## Computed mean nearest-neighbour distance, Young's modulus, transverse speed of sound and Poisson's ratio of crystals of space group Cm that contain nitrogen

Calculations with PET-MAD-S 1.6 in UPET 0.3.1 supply the mean nearest-neighbour distance, Young's modulus, transverse speed of sound and Poisson's ratio of 15 crystals of space group Cm that contain nitrogen, and the table collects the results.

```
crystal        mean nearest-neighbour distance (Å)  Young's modulus (GPa)  transverse speed of sound (km/s)  Poisson's ratio
Al3GaIn2N6                                   1.940                    248                             4.287            0.271
Al2GaPN2                                     1.986                    220                             4.805            0.259
AlGa3PN3                                     1.993                    214                             4.139            0.268
VWN                                          2.004                    266                             2.839            0.346
Ti2VMoN4                                     2.061                    367                             4.662            0.285
Ga5AsP2N2                                    2.093                    158                             3.512            0.245
TiTaCN                                       2.148                    398                             3.980            0.239
TiNbCN                                       2.149                    385                             4.841            0.246
GaInAsN                                      2.152                    104                             2.580            0.304
AlInSbN                                      2.175                     64                             2.076            0.302
TaW3C2N2                                     2.188                    459                             3.450            0.243
In6AsN5                                      2.197                    117                             2.566            0.330
Ga2In4As3N3                                  2.222                    102                             2.515            0.313
Ga6As3P2N                                    2.251                    121                             3.108            0.244
Na2LiSc3N3Cl3                                2.342                    109                             3.859            0.217
```

On the whole, the Young's modulus and the transverse speed of sound rise together: where the Young's modulus is higher, the transverse speed of sound is mostly higher too, with some exceptions. TaW3C2N2 and Al2GaPN2 run against this tendency. TaW3C2N2 has the higher Young's modulus (459 GPa against 220 GPa), while its transverse speed of sound of 3.450 km/s is lower than the 4.805 km/s of Al2GaPN2.